Calculations with PBEsol in VASP 6.6.1 provide the bulk modulus and volume per atom of 8 crystals that contain indium, which are given in the table below.

| crystal | structure | bulk modulus (GPa) | volume per atom (Å³) |
|---|---|---|---|
| Sc2AlInN4 | I4/mmm | 209.36 | 10.91 |
| AlIn3N4 | Pm-3m | 193.64 | 11.70 |
| GaInO3 | R3c | 175.25 | 11.06 |
| Ti3InC | Pm-3m | 158.97 | 14.81 |
| InAg2Au | P-6m2 | 105.33 | 18.12 |
| LiInC | half-Heusler | 100.79 | 12.79 |
| Al3In | Cmmm | 65.50 | 18.66 |
| InAgSe2 | P-4m2 | 54.49 | 27.30 |

In general, a higher bulk modulus goes together with a smaller volume per atom. Not every pair follows this pattern. For AlIn3N4 the bulk modulus is 193.64 GPa and for GaInO3 it is 175.25 GPa, so AlIn3N4 has the higher bulk modulus, yet the volume per atom of AlIn3N4, 11.70 Å³, is larger than the 11.06 Å³ of GaInO3.